Table of minimum direct gap, lattice parameter a, density and effective hole mass for crystals of space group P-3m1

The table lists 6 crystals of space group P-3m1 with their minimum direct gap, lattice parameter a, density and effective hole mass. All values were calculated with OFR2 in VASP 6.6.1.

| crystal | minimum direct gap (eV) | a (Å) | density (g/cm³) | hole mass (mₑ) |
|---|---|---|---|---|
| HgPb2SeS2 | 0.773 | 4.152 | 8.451 | 0.5 |
| CdPb2SeS2 | 0.892 | 4.108 | 7.552 | 0.5 |
| MgPb2SeS2 | 0.975 | 4.029 | 6.779 | 0.2 |
| Sr2CaTe3 | 2.666 | 4.606 | 4.790 | 0.4 |
| Sr2CaO3 | 3.566 | 3.546 | 4.612 | 0.9 |
| Sr2CaSe3 | 2.962 | 4.309 | 4.422 | 0.4 |

Of all crystals here, Sr2CaO3 has the largest minimum direct gap. Its value is 3.566 eV. The smallest minimum direct gap belongs to HgPb2SeS2, with 0.773 eV. As a rule, the minimum direct gap is smaller where the density is higher. The rule does not always hold. Compare Sr2CaO3 and Sr2CaSe3: density 4.612 g/cm³ and 4.422 g/cm³, minimum direct gap 3.566 eV and 2.962 eV. Here the crystal with the higher density has the larger minimum direct gap, against the trend.